## Outward shift of the neighbours, maximum shift of a host atom and maximum atomic spin moment for a set of point defects in crystals that contain potassium

The table below lists the outward shift of the neighbours, maximum shift of a host atom and maximum atomic spin moment of 11 point defects in crystals that contain potassium. I calculate all values with r2SCAN in the unnamed plane-wave code.

| crystal | crystal structure | defect | mean outward shift of neighbours (Å) | max. shift of a host atom (Å) | max. spin moment of an atom (μB) |
|---|---|---|---|---|---|
| K4BrCl3 | R-3m | Br vacancy, +1% biaxial strain in the (0001) plane, cell of 31 atoms | −0.021 | 0.021 | 0.015 |
| KNbO3 | P4mm | K vacancy, cell of 29 atoms | 0.029 | 0.055 | 0.114 |
| K2SiF6 | Fm-3m | K vacancy, cell of 35 atoms | 0.074 | 0.079 | 0.042 |
| K3NbO8 | I-42m | K vacancy (12-fold site), cell of 23 atoms | 0.051 | 0.105 | 0.094 |
| K3TaO8 | I-42m | K vacancy (4-fold site), cell of 23 atoms | 0.018 | 0.105 | 0.092 |
| K2RhF6 | P-3m1 | K vacancy, cell of 26 atoms | 0.047 | 0.113 | 0.721 |
| KBe2BO3F2 | R32 | K vacancy, cell of 35 atoms | 0.167 | 0.175 | 0.101 |
| K2GeAs2 | Ibam | Ge vacancy, cell of 29 atoms | 0.062 | 0.178 | 0.339 |
| K2O | antifluorite | K vacancy, cell of 47 atoms | 0.231 | 0.258 | 0.099 |
| K2PtCl4 | P4/mmm | Pt vacancy, cell of 27 atoms | 0.308 | 0.308 | 0.323 |
| KLi4NbO5 | P-1 | Li-on-Nb antisite, cell of 44 atoms | 0.013 | 0.395 | 0.743 |

Of all the crystals here, the Li-on-Nb antisite in KLi4NbO5 comes out with the largest maximum atomic spin moment (0.743 μB), while the Br vacancy in K4BrCl3 has the smallest (0.015 μB). I see a tendency for the maximum shift of a host atom to be larger in crystals whose maximum atomic spin moment is larger. Against this tendency, the K vacancy in K2RhF6 has a larger maximum atomic spin moment than the K vacancy in K2O (0.721 μB against 0.099 μB) and yet a smaller maximum shift of a host atom (0.113 Å against 0.258 Å).